## Calculated longitudinal speed of sound and volume per atom across crystals of three elements

Covered here: 11 crystals of three elements, each with its longitudinal speed of sound and volume per atom as calculated by LDA in VASP.

```
crystal	structure	longitudinal speed of sound (km/s)	volume per atom (Å³)
InPS4	I-4	3.736	22.63
Cs3KCl4	Im-3m	3.339	30.07
TiNbRu2	Heusler	6.027	14.54
AlGa2N3	P3m1	8.204	10.82
AgInTe2	I-42d	3.376	32.02
AlBP2	R3m	8.896	15.59
Sn2SeS	R-3m	4.306	24.39
Hf3TaC4	Pm-3m	6.506	11.65
Al2CS	P3m1	8.254	15.06
GaAgTe2	I-42d	3.615	28.95
YAlO3	R-3	7.595	10.93
```

In general, a larger volume per atom goes with a lower longitudinal speed of sound in this table. Consider AlBP2 and Hf3TaC4. Although the volume per atom of AlBP2 is larger (15.59 Å³ against 11.65 Å³), its longitudinal speed of sound is higher: 8.896 km/s against 6.506 km/s. The comparison of Al2CS with YAlO3 runs against the tendency too: volume per atom is 15.06 Å³ for Al2CS and 10.93 Å³ for YAlO3, so Al2CS has the larger volume per atom, but longitudinal speed of sound is 8.254 km/s for Al2CS and 7.595 km/s for YAlO3, which makes it higher for Al2CS. Among all entries, AlBP2 shows the highest longitudinal speed of sound (8.896 km/s) and Cs3KCl4 the lowest (3.339 km/s). Mean longitudinal speed of sound: 8.237 km/s for the 4 crystals that contain aluminium, 4.415 km/s for the others.